The values in this table were calculated, not taken from elsewhere: minimum direct gaps for 6 crystals that contain titanium, from PBE+rVV10L runs in VASP. The geometries came from an earlier relaxation with PBE. The mean atomic mass was derived from the formula rather than from the runs.

| crystal | structure | mean atomic mass (u) | minimum direct gap (eV) |
|---|---|---|---|
| Sr2TiSnO6 | Amm2 | 44 | 3.126 |
| Ti2GePbO6 | I4mm | 47 | 2.522 |
| CaTiO3 | I4/mcm | 27 | 2.282 |
| HfTi3O8 | C2/m | 38 | 1.913 |
| Ti2AlCuO6 | R3 | 28 | 1.016 |
| MgTiN2 | Pnma | 25 | 0.629 |

Of all the crystals in the table, Sr2TiSnO6 came out with the largest minimum direct gap, 3.126 eV, while MgTiN2 came out with the smallest minimum direct gap, 0.629 eV. There was a general tendency for a higher mean atomic mass to go with a larger minimum direct gap. This did not hold for Ti2GePbO6 compared with Sr2TiSnO6. With a higher mean atomic mass of 47 u against 44 u, Ti2GePbO6 still had a smaller minimum direct gap, 2.522 eV against 3.126 eV.